## Computed values of maximum atomic spin moment and maximum gap near the Fermi level for point defects in crystals that contain oxygen

The following table holds calculated maximum atomic spin moment and maximum gap near the Fermi level for 10 point defects in crystals that contain oxygen. The calculations used PBE and were run in SIESTA. The geometries come from an earlier relaxation with r2SCAN.

| crystal | crystal structure | defect | max. spin moment of an atom (μB) | max. gap near the Fermi level (eV) |
|---|---|---|---|---|
| NaNO3 | R-3c | Ge-doped, cell of 30 atoms | 0.23 | 2.960 |
| MgZn3O4 | P3m1 | 16.7% Ag | 0.57 | 0.352 |
| Al4Bi2O9 | Pbam | Bi vacancy, cell of 29 atoms | 0.55 | 3.091 |
| NaLiNb2O6 | R3 | N-doped, cell of 40 atoms | 0.75 | 1.599 |
| Ga2O3 | C2/m | N-doped, cell of 30 atoms | 0.75 | 1.326 |
| LuAsO4 | I4_1/amd | As vacancy, cell of 47 atoms | 0.36 | 1.698 |
| MgZnGe4O10 | Amm2 | Zn-on-Ge antisite (site 2 of 2), cell of 48 atoms | 0.36 | 1.979 |
| SiGeO4 | C2 | F interstitial, cell of 37 atoms | 0.52 | 3.617 |
| KAlSiO4 | P6_3 | 4.17% N | 0.78 | 3.631 |
| Na6BrClO2 | Fm-3m | S-doped, cell of 40 atoms | 0.18 | 2.329 |

In this table, the maximum atomic spin moment and the maximum gap near the Fermi level are not related in any clear way. The maximum atomic spin moment ranges from 0.18 μB for S-doped Na6BrClO2 to 0.78 μB for KAlSiO4 with 4.17% N.